# Calculated gap between filled and empty levels, change in volume per atom and maximum atomic spin moment for point defects in crystals that contain oxygen

For 7 point defects in crystals that contain oxygen, the gap between filled and empty levels, change in volume per atom and maximum atomic spin moment were calculated with r2SCAN using the unnamed code, and the results are given below.

```
crystal  crystal structure                      defect  gap between filled and empty levels (eV)  change in volume (%)  max. spin moment of an atom (μB)
BiFeO3                 R3c  Ag-doped, cell of 40 atoms                                     0.327                  1.56                             3.884
Y2Si2O7               C2/m  Fe-doped, cell of 33 atoms                                     0.698                  1.66                             3.053
WMoO6                 P4cc   N-doped, cell of 32 atoms                                     0.000                  0.40                             0.538
Li2O                  Pnma                     6.25% P                                     0.903                  7.87                             0.401
SiO2                P3_221                    8.33% Au                                     0.089                  3.69                             0.267
TiO2                  Pnma                    6.25% Sb                                     0.044                  1.37                             0.203
LuVO4               I4_1/a  Ti-doped, cell of 24 atoms                                     0.000                  0.83                             0.159
```

A larger change in volume per atom generally went together with a larger gap between filled and empty levels. Against this tendency, the gap between filled and empty levels of SiO2 with 8.33% Au (0.089 eV) was smaller than that of Ag-doped BiFeO3 (0.327 eV), even though its change in volume per atom was larger (3.69 % against 1.56 %). Li2O with 6.25% P had the largest change in volume per atom in the table (7.87 %), and N-doped WMoO6 had the smallest change in volume per atom (0.40 %).